Mean nearest-neighbour distance and density of crystals that contain hafnium

Here 11 crystals that contain hafnium are set side by side by their mean nearest-neighbour distance and density. Every value was computed with MS2 using VASP.

| crystal | mean nearest-neighbour distance (Å) | density (g/cm³) |
|---|---|---|
| ZrHfTi2O8 (P422) | 1.933 | 6.6 |
| Hf2SiGeO8 (I-4m2) | 1.751 | 7.3 |
| HfGeO4 (I4_1/amd) | 1.799 | 7.6 |
| ZrHf2TiO8 (P-42m) | 1.997 | 8.1 |
| Zr3HfN4 (Pm-3m) | 2.277 | 8.9 |
| HfO2 (P4_2/mnm) | 2.077 | 9.4 |
| HfC (zinc blende) | 2.166 | 10.1 |
| HfO2 (fluorite) | 2.175 | 11.0 |
| HfN (zinc blende) | 2.108 | 11.1 |
| HfC (P6_3mc) | 2.161 | 11.2 |
| HfMoCN (P4/mmm) | 2.182 | 11.3 |

The mean nearest-neighbour distance spans a range from 1.751 Å for Hf2SiGeO8 up to 2.277 Å for Zr3HfN4. As a rule, crystals with a higher density here also have a larger mean nearest-neighbour distance, though the pattern is not without exceptions. The comparison between HfN and Zr3HfN4 breaks the pattern. The density is 11.1 g/cm³ for HfN and 8.9 g/cm³ for Zr3HfN4, but the mean nearest-neighbour distance of HfN, 2.108 Å, is smaller than the 2.277 Å found for Zr3HfN4.